Below are 20 crystals that contain nickel with their formation energy and volume per atom. All values were calculated in VASP at the PBE level.

```
crystal      structure  formation energy (eV/atom)  volume per atom (Å³)
ErNiSi4           Pbam                       -0.24                 17.44
VAl2Ni9         P4/mmm                       -0.40                 11.18
Mn6Ni16Ge7       Fm-3m                       -0.21                 12.52
Ni2IrRuSi8      P4/mmm                       -0.40                 14.38
MgCo4Ni2Si6       Cmmm                       -0.45                 12.01
Co4NiCu             Cm                        0.05                 11.04
MnFeCo2Ni4        Pmm2                       -0.05                 11.24
Tm2Ga5NiSn2       P4mm                       -0.28                 20.56
NdCo3NiC        P6/mmm                       -0.14                 12.41
NiPdGe2         Pmn2_1                       -0.34                 15.25
ScNi6Si6        P6/mmm                       -0.57                 12.31
Er2GaNi4Si3       P4mm                       -0.77                 15.12
GaNi3Bi          P-6m2                        0.06                 15.72
Ni3Ru2Sn2         Pnma                        0.09                 15.26
DyNiAs2         P4/nmm                       -0.88                 18.37
CdNi3C           Pm-3m                       -0.01                 11.56
AlNi12Si2Ge     I4/mmm                       -0.41                 11.08
LuNi2B          P6_222                       -0.56                 12.99
LaNiAs        P6_3/mmc                       -1.07                 20.67
Ba2Ga4Ni5         Cmce                       -0.33                 18.39
```

Between the volume per atom and the formation energy there is no clear connection in this set. Although Tm2Ga5NiSn2 and LaNiAs are close in volume per atom, at 20.56 Å³ and 20.67 Å³, their formation energies of -0.28 eV/atom and -1.07 eV/atom are well apart. Range of formation energy: from -1.07 eV/atom for LaNiAs up to 0.09 eV/atom for Ni3Ru2Sn2. Volumes from PBE tend to be a little too large, which makes the densities a little too low.